Crystals of three elements compared by maximum zone-centre phonon frequency without LO shift, volume per atom and density

We calculate the maximum zone-centre phonon frequency without LO shift, volume per atom and density of 16 crystals of three elements. We use PET-OMat-S and run the calculations in UPET. The table below shows the results. The mean atomic mass is not a calculated result. It follows from the formula alone.

| crystal | structure | max. phonon at Γ, no LO shift (cm⁻¹) | volume per atom (Å³) | mean atomic mass (u) | density (g/cm³) |
|---|---|---|---|---|---|
| ZnSnSb2 | P-4m2 | 185.26 | 32.781 | 106.90 | 5.415 |
| ZrWSe5 | I4mm | 300.60 | 41.336 | 95.70 | 3.845 |
| AlAu2Sn | P-6m2 | 182.45 | 21.321 | 134.91 | 10.507 |
| MgMnF4 | Cmmm | 472.86 | 12.580 | 25.87 | 3.415 |
| Pt2SiGe | Cm | 379.17 | 16.087 | 122.72 | 12.667 |
| Al2InBi3 | P6/mmm | 158.53 | 28.305 | 132.62 | 7.780 |
| Cd2SeS | R3m | 246.44 | 27.976 | 83.96 | 4.984 |
| Cu2AgSn | Ama2 | 185.59 | 16.280 | 88.42 | 9.018 |
| TaNb3C4 | C2/m | 641.84 | 11.381 | 63.46 | 9.260 |
| CsInCl2 | Cmcm | 151.37 | 37.817 | 79.66 | 3.498 |
| YAlP2 | P3m1 | 393.61 | 25.821 | 44.46 | 2.859 |
| Ta3Nb5N8 | P3m1 | 649.27 | 11.046 | 69.96 | 10.517 |
| Ta6GaPb | Pm-3 | 204.67 | 18.481 | 170.33 | 15.304 |
| AgPdSi2 | Cmcm | 417.28 | 16.555 | 67.62 | 6.782 |
| ScIn5N6 | P31m | 566.93 | 15.846 | 58.59 | 6.140 |
| AlCo2Ir | P4/mmm | 314.49 | 12.220 | 84.27 | 11.450 |

The maximum zone-centre phonon frequency without LO shift of Ta3Nb5N8 is 649.27 cm⁻¹. This is the highest value here. The lowest value belongs to CsInCl2, at 151.37 cm⁻¹. The volume per atom and the maximum zone-centre phonon frequency without LO shift tend to move in opposite directions. A larger volume per atom usually goes with a lower maximum zone-centre phonon frequency without LO shift. AlAu2Sn has a volume per atom of 21.321 Å³ and a maximum zone-centre phonon frequency without LO shift of 182.45 cm⁻¹. ZrWSe5 has a larger volume per atom, 41.336 Å³. Its maximum zone-centre phonon frequency without LO shift, 300.60 cm⁻¹, is nonetheless higher. This pair goes against the trend. YAlP2 and Cu2AgSn also break the trend. YAlP2 has the larger volume per atom, 25.821 Å³ against 16.280 Å³. Yet its maximum zone-centre phonon frequency without LO shift is higher than that of Cu2AgSn, 393.61 cm⁻¹ against 185.59 cm⁻¹.